## Band gaps of crystals that contain aluminium

Take 7 crystals that contain aluminium. Their band gaps were worked out with B3LYP in PySCF 2.15.1, and that is what the table shows. All crystal structures had been relaxed with r2SCAN before these calculations were run. The mean atomic mass is just the formula worked out, not something the calculations produce.

| crystal | structure | mean atomic mass (u) | band gap (eV) |
|---|---|---|---|
| AlIn3Sb4 | Amm2 | 107.3 | 0.9 |
| Al4SbAs3 | P-43m | 56.8 | 2.1 |
| ZnAlInTe2S2 | C2 | 75.2 | 2.1 |
| AlGa2BP4 | Cm | 37.6 | 2.4 |
| AlSb | zinc blende | 74.4 | 2.4 |
| AlCuF4 | P-43m | 27.8 | 2.6 |
| AlAs | zinc blende | 51.0 | 2.9 |

If you sort by band gap, the mean atomic masses tend to drop as you go, so a larger band gap mostly goes with a lower mean atomic mass. Compare AlSb with Al4SbAs3. The band gap is larger for AlSb (2.4 eV against 2.1 eV), but the mean atomic mass of AlSb is higher (74.4 u against 56.8 u). Of all the crystals here, the band gap is largest for AlAs (2.9 eV) and smallest for AlIn3Sb4 (0.9 eV). If you split the table, the 3 crystals that contain antimony come to a mean band gap of 1.8 eV, and the rest to 2.5 eV.